### Change in volume per atom, distance to the site's neighbours and density of states near the Fermi level of point defects in crystals that contain vanadium

For 15 point defects in crystals that contain vanadium, I ran PBEsol calculations in VASP and collected the change in volume per atom, distance to the site's neighbours and density of states near the Fermi level in the table below.

```
crystal   crystal structure                                                               defect  change in volume (%)  mean distance to neighbours (Å)  DOS within 0.4 eV of the Fermi level (states/eV per atom)
TaV2            cubic Laves                                                             12.5% Sc                  0.99                            2.998                                                       1.44
HfV2            cubic Laves                                           Ta-doped, cell of 24 atoms                 −0.83                            2.980                                                       1.86
V2Al3As3                R32                                                             8.33% Mg                  0.85                            2.927                                                       0.63
TiVSi2                 Cmmm                                           Hf-doped, cell of 32 atoms                  2.29                            2.758                                                       0.71
TiVSi4               P2_1/m                                            W-doped, cell of 24 atoms                  0.96                            2.649                                                       0.51
V3Ir                  Pm-3n                                                             12.5% Ni                 −0.81                            2.618                                                       0.88
VFeRu2              Heusler                                                             12.5% Ta                  1.37                            2.615                                                       0.94
TaVO4                  Cmmm                                                               25% Cl                 18.94                            2.474                                                       0.44
VWCN                    R3m                                                              14.3% O                  0.24                            2.332                                                       0.52
Hf2VN3                P-3m1                                                             8.33% Zr                  0.21                            2.244                                                       0.48
HfTi4VN6               P3m1                                                              16.7% O                  1.22                            2.203                                                       0.47
TaVN2                   P-6                                                             11.1% Nb                 −0.06                            2.155                                                       0.24
TiTa4VC4               C2/m                                                               25% Mo                 −1.87                            2.085                                                       0.38
V2N3                  P-3m1                                           Mo-doped, cell of 35 atoms                  1.00                            2.059                                                       0.46
VO2                P4_2/mnm  Ta-doped, +1.6% biaxial strain in the (001) plane, cell of 24 atoms                  2.28                            1.984                                                       0.47
```

For this set, knowing the distance to the site's neighbours tells you little about the change in volume per atom. TaVO4 with 25% Cl has the largest change in volume per atom in the table at 18.94 %, and TiTa4VC4 with 25% Mo the smallest change in volume per atom at −1.87 %.